## Maximum gap near the Fermi level, maximum shift of a host atom and defect formation energy for a set of point defects in crystals that contain yttrium

The maximum gap near the Fermi level, maximum shift of a host atom and defect formation energy were calculated for 9 point defects in crystals that contain yttrium. The method is PBEsol. The program is VASP 6.6.1.

| crystal | crystal structure | defect | max. gap near the Fermi level (eV) | max. shift of a host atom (Å) | defect formation energy (eV) |
|---|---|---|---|---|---|
| LaYAl2O6 | R32 | La-on-Y antisite, cell of 40 atoms | 4.40 | 0.11 | -0.07 |
| YNbO4 | P2/c | Li interstitial, cell of 25 atoms | 3.57 | 0.08 | 0.52 |
| YNiSb | half-Heusler | Ne interstitial, cell of 25 atoms | 0.23 | 0.08 | 2.08 |
| YScGaInN4 | P2/m | In-on-Sc antisite, cell of 32 atoms | 0.27 | 0.13 | 4.23 |
| CsYO2 | P6_3/mmc | O vacancy, cell of 31 atoms | 2.33 | 0.08 | 6.58 |
| YInN2 | R-3m | Y vacancy, cell of 27 atoms | 1.58 | 0.16 | 8.63 |
| YSc3InN5 | Cm | Sc vacancy (site 2 of 3), cell of 29 atoms | 1.28 | 0.24 | 9.43 |
| YInO3 | R32 | Y vacancy, cell of 29 atoms | 2.28 | 0.26 | 13.50 |
| Y2TeO6 | R-3 | Y vacancy, cell of 35 atoms | 2.52 | 0.44 | 13.78 |

Crystals with a higher defect formation energy mostly have a larger maximum shift of a host atom. The Ne interstitial in YNiSb is an exception. Its defect formation energy is higher than that of the La-on-Y antisite in LaYAl2O6 (2.08 eV against -0.07 eV). But its maximum shift of a host atom is smaller: 0.08 Å against 0.11 Å. The defects carry no charge. Their energies refer to the pure elements as the source and sink of atoms.